# Calculated shear modulus, lattice parameter a and elastic constant C44 of crystals with the cubic perovskite structure

We calculated the shear modulus, lattice parameter a and elastic constant C44 of 11 crystals with the cubic perovskite structure at the PBEsol level with VASP 6.6.1. The values are listed in the table below.

| crystal | shear modulus (GPa) | a (Å) | C44 (GPa) |
|---|---|---|---|
| SrHfSe3 | 31.60 | 5.145 | 22.79 |
| CsBiO3 | 65.48 | 4.336 | 58.34 |
| PbBiO3 | 48.66 | 4.314 | 34.69 |
| KPtF3 | 12.01 | 4.304 | 3.89 |
| TaClF3 | 48.34 | 4.035 | 9.08 |
| SrTaO3 | 85.79 | 4.023 | 54.33 |
| LaNbO3 | 40.72 | 4.020 | 13.96 |
| KNiF3 | 41.98 | 4.000 | 34.07 |
| KNbO3 | 120.40 | 3.986 | 95.02 |
| SrMoO3 | 84.05 | 3.955 | 64.58 |
| AgWO3 | 59.23 | 3.895 | 23.82 |

In most cases, a crystal whose shear modulus is higher also has an elastic constant C44 that is higher. A comparison of TaClF3 and SrHfSe3 runs against this tendency. TaClF3 has the higher shear modulus of the two (48.34 GPa against 31.60 GPa), while its elastic constant C44 (9.08 GPa) is lower than that of SrHfSe3 (22.79 GPa). The mean shear modulus is 72.05 GPa for the 7 crystals that contain oxygen and 33.48 GPa for those that do not. The values of shear modulus span the interval between 12.01 GPa, for KPtF3, and 120.40 GPa, for KNbO3.